The Debye temperature and elastic constant C11 of crystals that contain selenium

Using UPET at the PET-OMat-S level, the Debye temperature and elastic constant C11 were worked out for 10 crystals that contain selenium, as the table shows. The mean atomic mass in the table was not a result of the calculations. It followed directly from the chemical formula.

```
crystal	structure	elastic Debye temperature (K)	mean atomic mass (u)	C11 (GPa)
Cd7Te5Se2	R3m	163.42	113.06	58.63
Hg4TeSe2S	P4/mmm	157.83	140.00	71.91
Sn2Pb2TeSe2S	P4/mmm	192.18	121.18	73.16
MgZn5Te3Se3	P3m1	223.81	80.91	75.32
MgZnTeSe	R3m	224.87	74.06	75.45
Zn2SnTe2Se	P-3m1	200.32	97.27	76.28
Ge5Te3Se2	R-3m	252.96	90.39	84.10
Zn2TeSe	P-4m2	233.71	84.33	86.38
NiSe	zinc blende	129.75	68.83	90.41
Mg3ZnSe4	Pm-3m	350.73	56.77	109.86
```

At one end of the range was Mg3ZnSe4, with an elastic constant C11 of 109.86 GPa. At the other was Cd7Te5Se2, with 58.63 GPa. The mean atomic mass and the elastic constant C11 tended to move in opposite directions in this table. One exception was Zn2SnTe2Se compared with MgZn5Te3Se3. Its mean atomic mass was higher, at 97.27 u versus 80.91 u, but its elastic constant C11, at 76.28 GPa, was higher than the 75.32 GPa of MgZn5Te3Se3. Ge5Te3Se2 and MgZnTeSe likewise went against the trend. With 90.39 u, Ge5Te3Se2 had a higher mean atomic mass than MgZnTeSe with 74.06 u, while the elastic constant C11 of Ge5Te3Se2, 84.10 GPa, was higher than that of MgZnTeSe, 75.45 GPa. It should be kept in mind that such calculations could not settle whether all of these crystals were makeable, as some existed only on paper.